We calculated the mean nearest-neighbour distance, elastic constant C33, elastic constant C12 and density of 15 crystals that contain indium with PET-OMat-S+D3(BJ), using UPET. The results are collected in the table.

| crystal | mean nearest-neighbour distance (Å) | C33 (GPa) | C12 (GPa) | density (g/cm³) |
|---|---|---|---|---|
| InS (P-6m2) | 2.536 | 40.1 | 20.83 | 4.7 |
| Ga3InSe2S2 (P3m1) | 2.460 | 44.0 | 25.80 | 4.7 |
| ScAlIn2N4 (R3m) | 2.213 | 397.0 | 131.76 | 6.6 |
| Al2In2Se3S (P3m1) | 2.528 | 43.2 | 25.80 | 4.5 |
| Al3GaIn4Se6S2 (P3m1) | 2.531 | 43.4 | 25.75 | 4.6 |
| In5BN6 (P31m) | 1.914 | 263.9 | 113.77 | 6.8 |
| InAuCl4 (R-3m) | 2.303 | 21.4 | 28.43 | 5.0 |
| ScAl2InN4 (P4/mmm) | 2.140 | 347.6 | 59.71 | 5.4 |
| Ga2InAs3 (P3m1) | 2.488 | 122.8 | 38.49 | 5.3 |
| In2SbI (P6_3mc) | 2.923 | 36.1 | 12.72 | 5.0 |
| AlInCu2O4 (R-3m) | 1.904 | 432.0 | 82.85 | 5.8 |
| ScInN2 (R3m) | 2.113 | 219.3 | 103.68 | 5.2 |
| AlGa2In3P6 (P3m1) | 2.418 | 153.3 | 50.92 | 4.2 |
| In2SeS (P6_3mc) | 2.599 | 40.5 | 28.06 | 5.1 |
| Y2ScInN4 (R3m) | 2.340 | 319.6 | 99.47 | 6.2 |

There was a general trend in the table for the elastic constant C33 to be higher when the elastic constant C12 was higher. The trend did not hold for InAuCl4 and Al3GaIn4Se6S2: InAuCl4 had the higher elastic constant C12 (28.43 GPa, against 25.75 GPa for Al3GaIn4Se6S2), but its elastic constant C33, 21.4 GPa, was lower than that of Al3GaIn4Se6S2, 43.4 GPa. Taking only the 5 crystals that contain nitrogen gave a mean elastic constant C33 of 309.5 GPa. The other crystals averaged 97.7 GPa.